Crystals with the Heusler structure and their calculated maximum zone-centre phonon frequency without LO shift, minimum optical phonon frequency and mean nearest-neighbour distance

All values of maximum zone-centre phonon frequency without LO shift, minimum optical phonon frequency and mean nearest-neighbour distance in the table refer to 10 crystals with the Heusler structure and were computed with VASP 6.6.1 at the PBEsol level.

\begin{tabular}{lrrr}
\hline
crystal & max. phonon at Γ, no LO shift (cm⁻¹) & min. optical phonon at Γ (cm⁻¹) & mean nearest-neighbour distance (Å) \\
\hline
NaHg2Bi & 133 & 55.1 & 3.2046 \\
InAg2Ge & 116 & 69.7 & 2.9090 \\
HfPt2Sn & 142 & 40.2 & 2.8443 \\
Li2AlTl & 328 & 131.9 & 2.8278 \\
HfAlNi2 & 288 & 116.5 & 2.6048 \\
LiAl2Cu & 430 & 187.7 & 2.5927 \\
AlNi2W & 310 & 153.4 & 2.5328 \\
Ni2OsSi & 226 & 166.3 & 2.4764 \\
MnGaNi2 & 260 & 169.6 & 2.4737 \\
FeCoNi2 & 224 & 154.2 & 2.4087 \\
\hline
\end{tabular}

The mean nearest-neighbour distance is largest for NaHg2Bi (3.2046 Å) and smallest for FeCoNi2 (2.4087 Å). A smaller mean nearest-neighbour distance is mostly found in crystals whose minimum optical phonon frequency is higher. For LiAl2Cu and FeCoNi2 the tendency does not hold. With 187.7 cm⁻¹, the minimum optical phonon frequency of LiAl2Cu is higher than the 154.2 cm⁻¹ of FeCoNi2, yet its mean nearest-neighbour distance, 2.5927 Å, is larger than 2.4087 Å.